Computed change in volume per atom and distance to the site's neighbours in point defects in crystals that contain germanium

This table holds 11 point defects in crystals that contain germanium. The change in volume per atom and distance to the site's neighbours shown for each were calculated with PBEsol in GPAW.

| crystal | crystal structure | defect | change in volume (%) | mean distance to neighbours (Å) |
|---|---|---|---|---|
| Ca2Ge | Pnma | 25% As | -0.255 | 3.193 |
| CoGe | P2_13 | In-doped, cell of 32 atoms | 1.711 | 2.704 |
| W2Si3Ge | Cm | 25% Ga | 0.051 | 2.657 |
| Si2Ge5 | C2/m | 5% Sb | 2.104 | 2.621 |
| Ge | R-3 | As-doped, cell of 32 atoms | 0.667 | 2.537 |
| SiGe4 | C2/m | 16.7% Ga | 0.514 | 2.434 |
| SiGe | wurtzite | 12.5% Ga | 0.853 | 2.432 |
| Si6GeC | Pm | Sb-doped, cell of 32 atoms | 1.584 | 2.224 |
| Ge5C3 | P-43m | 8.33% N | -0.116 | 2.089 |
| NbGeC2 | P3m1 | 8.33% Ta | 0.027 | 2.057 |
| Si3Ge3N8 | Pm | 6.25% C | 1.376 | 1.844 |

The largest distance to the site's neighbours in the table belongs to Ca2Ge with 25% As (3.193 Å), the smallest to Si3Ge3N8 with 6.25% C (1.844 Å). The distance to the site's neighbours and change in volume per atom columns show no clear relation to each other. I split the table into the 3 crystals that contain carbon and the remaining ones. Their mean distances to the site's neighbours are 2.123 Å and 2.553 Å. With distance to the site's neighbours values of 2.657 Å and 2.621 Å, W2Si3Ge with 25% Ga and Si2Ge5 with 5% Sb are hard to tell apart by distance to the site's neighbours. Their change in volume per atom separates them clearly, 0.051 % against 2.104 %.